# Calculated minimum optical phonon frequency, mean nearest-neighbour distance and density for crystals that contain potassium

The table below lists 6 crystals that contain potassium. For each crystal it gives the minimum optical phonon frequency, mean nearest-neighbour distance and density. All values were calculated with PBEsol in the unnamed plane-wave code.

```
crystal   structure  min. optical phonon at Γ (cm⁻¹)  mean nearest-neighbour distance (Å)  density (g/cm³)
KLiMnCl6       P312                               43                                 2.38             2.26
K2GaInS4        I-4                               56                                 2.51             3.06
K3As5O9        P31m                               39                                 1.90             3.10
K2GaBO4       F-43m                             -215                                 1.93             3.43
K2SiI5Br       I4mm                              -33                                 2.86             4.13
KAg2I3         Cmcm                               21                                 2.95             4.88
```

There is a tendency in the table. Crystals with a higher density generally show a lower minimum optical phonon frequency. It holds for most crystals, but not necessarily for all. Not every crystal follows this trend. Compare KAg2I3 with K2GaBO4. KAg2I3 has the higher density of the two, 4.88 g/cm³ against 3.43 g/cm³. Yet its minimum optical phonon frequency is higher, 21 cm⁻¹ against -215 cm⁻¹. The minimum optical phonon frequency is highest for K2GaInS4. Its value is 56 cm⁻¹. The minimum optical phonon frequency is lowest for K2GaBO4. Its value is -215 cm⁻¹.

Check the table for negative phonon frequencies first. A negative number marks an imaginary frequency. If the table has one, the structure is not stable as it stands.